## Density of states near the Fermi level and defect formation energy across point defects in crystals that contain niobium

This entry covers 8 point defects in crystals that contain niobium. Their density of states near the Fermi level and defect formation energy come from PBEsol calculations run in VASP 6.6.1.

```
crystal     crystal structure                                                                defect  DOS within 0.4 eV of the Fermi level (states/eV per atom)  defect formation energy (eV)
Nb2SnC               P6_3/mmc                                    C-on-Sn antisite, cell of 32 atoms                                                        0.5                         2.965
TaNb5C2N4                  Cm                             N vacancy (site 3 of 4), cell of 23 atoms                                                        0.4                         2.734
Nb3CrS6                P6_322                     Cr-on-Nb antisite (site 2 of 2), cell of 40 atoms                                                        0.3                         2.123
NbAsP                    C2/m                                    Nb-on-P antisite, cell of 36 atoms                                                        0.2                         2.062
NbW2CN2                    C2                                           W vacancy, cell of 23 atoms                                                        0.2                         1.822
NbMo3N4                 P-6m2                            N vacancy (next to 6 Mo), cell of 31 atoms                                                        0.4                         1.811
HfTa2Nb2C5                 Cm                             C vacancy (site 5 of 5), cell of 29 atoms                                                        0.3                         0.677
NbC                    I4/mmm  C vacancy, +1.6% biaxial strain in the (001) plane, cell of 31 atoms                                                        0.4                         0.227
```

The highest defect formation energy belongs to the C-on-Sn antisite in Nb2SnC, and the lowest to the C vacancy in NbC. Sorting the crystals by defect formation energy does not bring any clear order into the density of states near the Fermi level. Take the W vacancy in NbW2CN2 and the N vacancy in NbMo3N4: their defect formation energy hardly differs (1.822 eV versus 1.811 eV), yet their density of states near the Fermi level is 0.2 states/eV per atom and 0.4 states/eV per atom.

The defects carry no charge, and the energies assume atoms are exchanged with the pure elements.